None of the values in this table are measured. The mean nearest-neighbour distance and minimum direct gap of these 16 crystals that contain nitrogen come from PBEsol calculations carried out in VASP. Do not confuse the mean atomic mass with the calculated values. It is taken from the formula.

\begin{tabular}{lrrrr}
\hline
crystal & structure & mean nearest-neighbour distance (Å) & mean atomic mass (u) & minimum direct gap (eV) \\
\hline
AlB5N6 & P3m1 & 1.5754 & 14 & 4.4 \\
BN & rock salt & 1.7418 & 12 & 5.9 \\
YAl3N4 & Pm & 1.9171 & 28 & 3.0 \\
GaN & R3m & 1.9461 & 42 & 1.8 \\
CdGeN2 & I-42d & 1.9637 & 53 & 0.8 \\
Y2AlGaN4 & Cm & 1.9881 & 41 & 1.4 \\
Li16Ta2N8O & R-3 & 1.9973 & 22 & 3.5 \\
Li4YNbN4 & P2/m & 2.0401 & 27 & 1.0 \\
YAlInN3 & I4mm & 2.0904 & 45 & 1.0 \\
MgTiN2 & R-3m & 2.1020 & 25 & 1.4 \\
InAlN2 & P2/m & 2.1406 & 42 & 1.9 \\
YSc3Al3N7 & R3m & 2.1594 & 29 & 1.2 \\
GaIn2N3 & I4/mmm & 2.1723 & 57 & 1.0 \\
Rb2Ti2Cu2PN3 & Fmm2 & 2.1929 & 47 & 1.0 \\
Mg3AsN & Pm-3m & 2.2765 & 32 & 1.5 \\
YInN2 & P4/nmm & 2.2834 & 58 & 0.7 \\
\hline
\end{tabular}

Of all the crystals listed, BN has the largest minimum direct gap (5.9 eV) and YInN2 the smallest (0.7 eV). In most cases, going to a crystal with a larger minimum direct gap brings a lower mean atomic mass. The tendency does not hold everywhere. Take GaN and Li4YNbN4: GaN has the larger minimum direct gap, 1.8 eV against 1.0 eV, but its mean atomic mass of 42 u is higher than the 27 u of Li4YNbN4. The same thing happens for InAlN2 and MgTiN2. Although InAlN2 has the larger minimum direct gap of the two (1.9 eV compared with 1.4 eV), its mean atomic mass (42 u) is higher than that of MgTiN2 (25 u).